Computed Poisson's ratio, elastic constant C11 and elastic constant C44 for a set of crystals that contain silicon

For 9 crystals that contain silicon, the Poisson's ratio, elastic constant C11 and elastic constant C44 were computed with PET-OMat-S. The program used was UPET. The table summarises the results.

| crystal | structure | Poisson's ratio | C11 (GPa) | C44 (GPa) |
|---|---|---|---|---|
| LiGaSi | half-Heusler | 0.20 | 111.56 | 56.4 |
| TiTa3Si4 | Pm-3m | 0.36 | 333.30 | 12.1 |
| ZrCo2Si2 | I4/mmm | 0.26 | 285.70 | 103.3 |
| Co2Ni3Si10 | R-3m | 0.35 | 222.26 | 45.2 |
| TiPtRuSi2 | I-4m2 | 0.34 | 263.86 | 41.5 |
| WMoSi2C4 | P3m1 | 0.35 | 335.05 | 38.0 |
| NdFeCuSi3 | P-6m2 | 0.28 | 190.59 | 67.7 |
| Si3GeC2 | P3m1 | 0.32 | 210.17 | 43.5 |
| TaNiSi2 | I4/mmm | 0.39 | 211.95 | 33.1 |

When we compare elastic constant C44 and Poisson's ratio, we find that they tend to move in opposite directions: a higher elastic constant C44 mostly goes with a lower Poisson's ratio. The tendency does not hold for every pair. Compare Co2Ni3Si10 and TiPtRuSi2: Co2Ni3Si10 has the higher elastic constant C44 (45.2 GPa against 41.5 GPa), while its Poisson's ratio is higher (0.35 against 0.34). Of the crystals in the table, ZrCo2Si2 has the highest elastic constant C44, 103.3 GPa, and TiTa3Si4 has the lowest, 12.1 GPa.